The table lists the maximum gap near the Fermi level and maximum atomic spin moment of 12 point defects in crystals that contain germanium. All values were calculated with WC in SIESTA. The atomic positions and cells had already been relaxed with PBEsol.

| crystal | crystal structure | defect | max. gap near the Fermi level (eV) | max. spin moment of an atom (μB) |
|---|---|---|---|---|
| Si3Ge3N8 | C2 | Ge vacancy (site 2 of 2), cell of 27 atoms | 2.31 | 0.6 |
| GeNi2O4 | spinel | H interstitial, cell of 29 atoms | 0.43 | 1.5 |
| Si2GeO6 | C2 | Ge vacancy, cell of 35 atoms | 3.48 | 0.9 |
| Si2GeN4 | P2_1/m | Se-doped, cell of 28 atoms | 1.36 | 0.3 |
| ZnCdGe2O6 | R3 | Zn vacancy, cell of 39 atoms | 2.07 | 0.1 |
| Zn2GeSnO6 | R3 | Sn vacancy, cell of 39 atoms | 1.53 | 0.4 |
| MgGeO3 | R-3 | Mg vacancy, cell of 39 atoms | 3.59 | 0.3 |
| Zr2SiGeO8 | I-4 | Zr vacancy (site 2 of 2), cell of 23 atoms | 3.09 | 0.7 |
| GeO2 | P3_221 | 11.1% Bi | 1.92 | 0.2 |
| Sr2GeS4 | P2_1/m | Lu-doped, cell of 28 atoms | 1.06 | 0.2 |
| Si3GeO8 | Immm | Bi-doped, cell of 48 atoms | 1.88 | 0.2 |
| Ge3N4 | P6_3/m | Ge vacancy, cell of 27 atoms | 1.15 | 0.9 |

For these crystals, knowing the maximum gap near the Fermi level does not help to guess the maximum atomic spin moment. The maximum atomic spin moment ranges from 0.1 μB for the Zn vacancy in ZnCdGe2O6 to 1.5 μB for the H interstitial in GeNi2O4.